## Table of defect formation energy and gap between filled and empty levels: point defects in crystals that contain oxygen

The following table holds 8 point defects in crystals that contain oxygen together with their defect formation energy and gap between filled and empty levels, all calculated by me with PBE in VASP 6.6.1.

```
crystal    crystal structure                                      defect  defect formation energy (eV)  gap between filled and empty levels (eV)
BaZrO3      cubic perovskite                Ba vacancy, cell of 39 atoms                           8.1                                     0.000
Rb2SnO2           P2_12_12_1  Rb vacancy (4-fold site), cell of 39 atoms                           2.2                                     0.000
Li2CdGeO4             C222_1                Cd vacancy, cell of 31 atoms                           5.1                                     0.000
YNbO4                   P2/c          Y-on-Nb antisite, cell of 24 atoms                           3.7                                     0.019
ZrTiPb2O6               P4mm           Ti interstitial, cell of 31 atoms                           2.2                                     0.023
ScInO3              P6_3/mmc         In-on-Sc antisite, cell of 30 atoms                           5.0                                     2.107
TaNbO5                  Pmm2         Ta-on-Nb antisite, cell of 28 atoms                          −0.5                                     2.138
HfTiO4               P-42_1m         Hf-on-Ti antisite, cell of 24 atoms                          −1.4                                     2.432
```

In most cases, the crystal with the higher defect formation energy has the smaller gap between filled and empty levels. I note an exception in the In-on-Sc antisite in ScInO3 and the Rb vacancy in Rb2SnO2: the In-on-Sc antisite in ScInO3 has the higher defect formation energy (5.0 eV, against 2.2 eV for the Rb vacancy in Rb2SnO2), while its gap between filled and empty levels of 2.107 eV is larger than the 0.000 eV of the Rb vacancy in Rb2SnO2.

I treat the defects as neutral and take the pure elements as the source and sink of exchanged atoms.